**Calculated values of band gap and layer spacing, sheets that contain selenium**

The table lists the band gap and layer spacing of 13 sheets that contain selenium, calculated with rev-vdW-DF2 in Quantum ESPRESSO.

\begin{tabular}{lrrr}
\hline
crystal & form & band gap (eV) & layer spacing (Å) \\
\hline
VSe2 & 5 layers & 0.000 & 6.193 \\
HfSeS & parallel, Se over S & 0.703 & 6.607 \\
GaSe & turned 180°, Se over a hollow & 1.321 & 8.005 \\
GeSb2Te2Se2 & 2 layers & 0.000 & 13.585 \\
Ge2TeSe & 3 layers & 0.454 & 5.827 \\
ZrSeS & 3 layers & 0.530 & 6.020 \\
ZrSe2 & 2 layers & 0.344 & 6.177 \\
MoSeS & turned 180°, S over a hollow & 0.873 & 6.421 \\
HfTeSe & 5 layers & 0.000 & 6.495 \\
SnSeS & 4 layers & 0.479 & 5.968 \\
Sc2Ge2Se5 & 2 layers & 0.885 & 15.945 \\
ZrHfSe3S & 3 layers & 0.409 & 6.138 \\
TiSe2 & 3 layers & 0.000 & 6.066 \\
\hline
\end{tabular}

With band gap values of 0.873 eV and 0.885 eV, MoSeS and Sc2Ge2Se5 are close in band gap. Their layer spacing values, 6.421 Å and 15.945 Å, are not. No consistent trend links the band gap to the layer spacing across these crystals. Splitting the table, the 3 crystals that contain tellurium give a mean band gap of 0.151 eV and the others a mean of 0.554 eV.